**Mean nearest-neighbour distance and density of crystals that contain nickel**

This table gives calculated values of mean nearest-neighbour distance and density for 9 crystals that contain nickel. The calculations were done with PBEsol in VASP. Bear in mind that the mean atomic mass needs no calculation of this kind, since it comes straight from the formula.

```
crystal,structure,mean nearest-neighbour distance (Å),mean atomic mass (u),density (g/cm³)
NiAu3,P6_3/mmc,2.7437,162.4,17.51
CoNiPt2,R-3m,2.6089,126.9,16.19
Ni5Pt3Si2Ge2,P3m1,2.3700,90.0,11.61
Ni6Cu2AuSn3,P-3m1,2.5405,86.0,10.73
Mn6NiIr,P4/mmm,2.4463,72.6,11.13
Zn4NiCu3,I4/mmm,2.5473,63.9,8.73
Ni2Ge,Pnma,2.3598,63.3,9.18
Co4NiCu5,P4/mmm,2.4135,61.2,9.35
Ba3SrNi4O8,Imm2,2.0620,53.9,6.01
```

Of the crystals in the table, NiAu3 has the highest density, at 17.51 g/cm³, and Ba3SrNi4O8 has the lowest, at 6.01 g/cm³. There is a tendency here: the higher the density, the higher the mean atomic mass. It does not hold for every pair. Compare Co4NiCu5 with Zn4NiCu3. Although Co4NiCu5 has the higher density of the two (9.35 g/cm³ and 8.73 g/cm³), its mean atomic mass of 61.2 u is lower than the 63.9 u of Zn4NiCu3. Zn4NiCu3 is the less dense of the two even though its atoms are heavier. The reason is that they take up more room: a volume per atom of 12.14 Å³ against 10.88 Å³ for Co4NiCu5. Since density is mean atomic mass over volume per atom, the extra room outweighs the extra mass.